**Computed shear modulus and longitudinal speed of sound of crystals of space group C222**

We report shear modulus and longitudinal speed of sound of 9 crystals of space group C222, all computed with MACE-MPA-0 using MACE 0.3.16.

| crystal | shear modulus (GPa) | longitudinal speed of sound (km/s) |
|---|---|---|
| In8AuPd | 6.78 | 2.5 |
| CoAgSn8 | 15.21 | 3.1 |
| CoAuSn8 | 17.54 | 3.1 |
| CoCuSn8 | 17.41 | 3.2 |
| AlGaInSb2As | 15.79 | 3.4 |
| Zr2HfTaO8 | 28.04 | 5.4 |
| Zr2TiSnO8 | 38.11 | 6.5 |
| Nb2MoSi6 | 147.72 | 8.6 |
| Al2B4PN5 | 118.24 | 10.8 |

Where the longitudinal speed of sound is higher, the shear modulus is usually higher too. One departure: AlGaInSb2As exceeds CoAuSn8 in longitudinal speed of sound (3.4 km/s against 3.1 km/s), while its shear modulus of 15.79 GPa is lower than the 17.54 GPa of CoAuSn8. With only one element changing down its group, the shear modulus goes up and down: CoCuSn8 17.41 GPa, CoAgSn8 15.21 GPa, CoAuSn8 17.54 GPa.

These calculations leave open whether all crystals can be made, and some are known only on paper.